GPAW calculations with MS2 gave the density, mean nearest-neighbour distance and band gap of the 15 crystals of space group P-6m2 set out in the table. The mean atomic mass is not a calculated result. It follows directly from the formula.

| crystal | density (g/cm³) | mean nearest-neighbour distance (Å) | mean atomic mass (u) | band gap (eV) |
|---|---|---|---|---|
| Be2GaN2Cl | 4.20 | 1.905 | 25 | 1.1 |
| Li3BrCl2 | 2.63 | 2.598 | 29 | 5.5 |
| KSrCO3F | 3.04 | 1.830 | 29 | 4.6 |
| Be2InN2Cl | 4.91 | 1.962 | 33 | 1.1 |
| Y2ScAlO6 | 4.54 | 2.014 | 35 | 3.5 |
| Na3BrCl2 | 2.58 | 2.848 | 37 | 4.7 |
| LuBe2N2Cl | 6.33 | 1.976 | 43 | 1.1 |
| K3BrCl2 | 2.27 | 3.184 | 45 | 5.0 |
| MnRh3B2C2 | 8.83 | 1.986 | 51 | 0.0 |
| BaLiP | 3.85 | 2.826 | 58 | 1.0 |
| TaVC2 | 10.61 | 2.131 | 64 | 0.0 |
| BaScGeH | 4.69 | 2.537 | 64 | 0.0 |
| Cu2TeSe | 7.69 | 2.598 | 83 | 0.0 |
| Ba2TlPCl2 | 4.63 | 3.206 | 97 | 0.8 |
| BaAgAs | 6.42 | 2.920 | 107 | 0.0 |

- Taken across the table, the crystals with the higher density mostly show the smaller band gap.
- LuBe2N2Cl goes against this: its density is higher than that of Ba2TlPCl2 (6.33 g/cm³ against 4.63 g/cm³), yet its band gap is larger (1.1 eV against 0.8 eV).
- Splitting the table, the 3 crystals that contain bromine average 5.1 eV in band gap, and the rest average 1.1 eV.
- Y2ScAlO6 and Ba2TlPCl2 have almost the same density (4.54 g/cm³ and 4.63 g/cm³), yet their values of band gap differ clearly: 3.5 eV against 0.8 eV.